**Table of Young's modulus, volume per atom and density for crystals that contain barium**

The table below lists the Young's modulus, volume per atom and density of 8 crystals that contain barium, calculated with r2SCAN+rVV10 in the unnamed plane-wave code. Note on the columns: the mean atomic mass is obtained from the formula, not from the calculations.

| crystal | mean atomic mass (u) | Young's modulus (GPa) | volume per atom (Å³) | density (g/cm³) |
|---|---|---|---|---|
| BaMg4Si3 (P4/mmm) | 40 | 112.4 | 22.653 | 2.9 |
| BaSr3Si8 (R32) | 52 | 93.7 | 23.644 | 3.7 |
| Ba2ZrGeO6 (Amm2) | 53 | 206.2 | 13.695 | 6.5 |
| Ba2TaAlO6 (Fm-3m) | 58 | 274.8 | 12.563 | 7.6 |
| Ba3SrSi8 (R32) | 60 | 96.9 | 24.686 | 4.1 |
| Ba3BPO3 (P6_3/mmc) | 63 | 77.2 | 22.038 | 4.7 |
| BaSnO2 (P4mm) | 72 | 78.7 | 18.009 | 6.6 |
| BaPbO2 (R-3m) | 94 | 40.8 | 23.662 | 6.6 |

The mean atomic mass and the Young's modulus tend to run in opposite directions: where the mean atomic mass is higher, the Young's modulus is usually lower. An exception: Ba2TaAlO6 has a higher mean atomic mass than BaMg4Si3 (58 u and 40 u), but the Young's modulus of Ba2TaAlO6, 274.8 GPa, is higher than that of BaMg4Si3, 112.4 GPa. The highest Young's modulus in the table belongs to Ba2TaAlO6, with 274.8 GPa. The lowest belongs to BaPbO2, with 40.8 GPa.